### Films with (100) faces that contain nickel: density of states near the Fermi level, work function, net spin moment per atom and surface energy

For 17 films with (100) faces that contain nickel, density of states near the Fermi level, work function, net spin moment per atom and surface energy were calculated with PBEsol, using VASP. The results are tabulated below.

```
crystal        crystal structure    film  DOS within 0.2 eV of the Fermi level (states/eV per atom)  work function (eV)  net moment per atom (μB)  surface energy (J/m²)
Ni4Pt(100)                  C2/m   3.6 Å                                                       2.03                4.93                      0.64                  2.329
Ni2Pd(100)                  Immm   6.5 Å                                                       1.80                4.66                      0.58                  2.277
Ni5Pd(100)                  C2/m   3.8 Å                                                       1.78                4.54                      0.73                  2.469
CoNi6(100)                  C2/m   9.9 Å                                                       1.45                4.81                      0.81                  2.622
CoNi4(100)                  C2/m   7.1 Å                                                       1.42                4.87                      0.86                  2.715
CoNiPt(100)               P4/nmm   6.6 Å                                                       1.37                4.76                      0.97                  2.485
FeNi4Pd2(100)               C2/m   8.5 Å                                                       1.35                4.82                      0.92                  2.181
CoNi2(100)                  C2/m  18.0 Å                                                       1.31                5.21                      0.99                  2.487
Fe5Ni2(100)                 C2/m   4.1 Å                                                       1.20                4.73                      2.12                  2.616
Fe2CoNi(100)                Pmma   5.3 Å                                                       1.18                4.79                      2.00                  2.765
Fe2Ni3(100)                 C2/m   3.6 Å                                                       1.18                4.74                      1.59                  2.613
CoNiCu2(100)               I-4m2   3.5 Å                                                       1.09                4.85                      0.55                  2.105
Fe4Ni(100)                  C2/m   5.7 Å                                                       1.09                4.20                      2.31                  3.188
FeNi(100)                   C2/m  16.2 Å                                                       0.97                5.00                      1.62                  2.295
Fe3NiP2(100)              Pmn2_1   3.5 Å                                                       0.89                4.68                      1.05                  2.257
TlFeNiS2(100)              I-4m2   3.7 Å                                                       0.82                4.67                      0.46                  0.610
NaNiO2(100)                 C2/m  10.1 Å                                                       0.24                5.18                      0.25                  0.987
```

Surface energy and net spin moment per atom tend to rise together: where surface energy is higher, net spin moment per atom is usually larger. An exception: CoNi6(100) has a higher surface energy than FeNi(100) (2.622 J/m², 2.295 J/m²), while its net spin moment per atom of 0.81 μB is smaller than the 1.62 μB of FeNi(100). A further case runs against the trend. FeNi4Pd2(100) has a surface energy of 2.181 J/m² and a net spin moment per atom of 0.92 μB, while Ni4Pt(100) has 2.329 J/m² and 0.64 μB, so Ni4Pt(100) has the higher surface energy of the two, yet its net spin moment per atom is smaller.